### Calculated electron affinity, ionisation energy and band gap of films with (010) faces that contain nitrogen

The table lists the electron affinity, ionisation energy and band gap of 14 films with (010) faces that contain nitrogen. All values were calculated with LDA in CP2K. The crystal structures were relaxed beforehand with PBEsol.

```
crystal          crystal structure                     film  electron affinity (eV)  ionisation energy (eV)  band gap (eV)
GaInN2(010)                      –  12 Å, In at the surface                     4.9                    5.49           0.54
B4PN3(010)                      Cm                    4.1 Å                     4.9                    6.39           1.53
B2AsN(010)                    C2/m                    6.6 Å                     4.8                    5.17           0.36
ZnGeN2(010)                 P2_1/c                   12.7 Å                     4.6                    6.18           1.62
ScInN2(010)                   C2/m                    6.5 Å                     4.4                    4.72           0.31
Al3InN4(010)                    Cm                    8.0 Å                     4.1                    5.72           1.62
Al2In2AsN3(010)                 Cm                    3.5 Å                     3.7                    5.52           1.87
Si2N2O(010)                 Cmc2_1                   11.0 Å                     3.6                    7.02           3.41
Sc3AlN4(010)                  C2/m                    4.6 Å                     3.6                    3.89           0.30
Y2Sc2InN5(010)                Immm                    7.0 Å                     3.4                    4.05           0.60
AlBN2(010)                  Pmc2_1                   15.0 Å                     3.4                    5.44           2.07
MgSiN2(010)                 Pna2_1                    6.5 Å                     3.2                    5.83           2.66
ScGa2InN4(010)                   –  12 Å, Sc at the surface                     2.8                    3.78           1.01
YGa2InN4(010)                    –   12 Å, Y at the surface                     2.6                    3.34           0.70
```

Si2N2O(010) has the largest band gap in the table, 3.41 eV. The smallest band gap belongs to Sc3AlN4(010), at 0.30 eV. In most pairs of crystals, the one with the larger band gap also has the higher ionisation energy. Compare AlBN2(010) with B4PN3(010). With 2.07 eV against 1.53 eV, AlBN2(010) has the larger band gap. Its ionisation energy, however, is lower, at 5.44 eV against 6.39 eV. ScGa2InN4(010) and B2AsN(010) also go against the tendency. ScGa2InN4(010) has the larger band gap (1.01 eV against 0.36 eV), yet its ionisation energy is lower than that of B2AsN(010): 3.78 eV against 5.17 eV. The mean band gap is 0.55 eV for the 4 crystals that contain scandium and 1.64 eV for all others.